## The work function, mean nearest-neighbour distance and surface energy of films that contain niobium

This table collects 6 films that contain niobium together with their work function, mean nearest-neighbour distance and surface energy. The values come from calculations with PBEsol, run in VASP.

```
crystal         crystal structure    film  work function (eV)  mean nearest-neighbour distance (Å)  surface energy (J/m²)
Ta2NbN3(10-10)              P-62m   4.5 Å                 4.6                                 2.00                    3.6
Nb2VCN2(110)               I4/mmm   4.3 Å                 3.4                                 2.10                    1.4
NbInNi2(110)               P4/mmm   6.6 Å                 4.4                                 2.54                    1.5
TiNbGe2(010)                 Cmmm   4.7 Å                 3.8                                 2.61                    1.1
TiNbAl6(010)                 C2/m   9.5 Å                 4.4                                 2.69                    2.1
NbPt2(001)                   Immm  12.7 Å                 5.3                                 2.77                    2.6
```

The highest surface energy belongs to Ta2NbN3(10-10) (3.6 J/m²), and the lowest to TiNbGe2(010) (1.1 J/m²). There is a tendency here: a larger work function usually goes along with a higher surface energy. TiNbGe2(010) and Nb2VCN2(110) go against this. With 3.8 eV, TiNbGe2(010) has the larger work function (for Nb2VCN2(110) it is 3.4 eV), but the surface energy of TiNbGe2(010), 1.1 J/m², is lower than that of Nb2VCN2(110), 1.4 J/m².